# Crystals that contain tin: Debye temperature and volume per atom

For 12 crystals that contain tin, Debye temperature and volume per atom were computed. The method was PBE, and the program was the unnamed code. The table shows the results.

```
crystal            elastic Debye temperature (K)  volume per atom (Å³)
HfSiGeSnO8 (Cmm2)                         615.28                 10.77
Hf2SiSnO8 (Imm2)                          519.17                 11.56
MgZnSn4O10 (Amm2)                         438.52                 13.55
Si4Ge4SnC (Imm2)                          411.73                 20.64
Ca2TiSnO6 (Pmm2)                          343.26                 13.08
WMo2Sn6 (C222)                            321.90                 19.91
HgSnCO (R3m)                              300.17                 17.19
SnSiO4 (I-4)                              263.34                 18.49
Ni2AuSn (P4/mmm)                          251.09                 14.96
SnPb2S3 (P-3m1)                           239.44                 26.42
GeSnPbC (Pmm2)                            188.27                 24.42
Cs2SnCl6 (Fm-3m)                          117.29                 34.60
```

The Debye temperature is highest for HfSiGeSnO8 (615.28 K) and lowest for Cs2SnCl6 (117.29 K). A higher Debye temperature mostly goes with a smaller volume per atom.

Compare Si4Ge4SnC and Ni2AuSn. For Si4Ge4SnC, the Debye temperature is 411.73 K, for Ni2AuSn it is 251.09 K. So the Debye temperature of Si4Ge4SnC is higher. But the volume per atom of Si4Ge4SnC, 20.64 Å³, is larger than that of Ni2AuSn, 14.96 Å³. Of the crystals in the table, 4 contain silicon. Mean Debye temperature of this group: 452.38 K. Mean Debye temperature of the others: 274.99 K. With PBE, calculated volumes usually exceed measured ones slightly. The densities come out slightly low.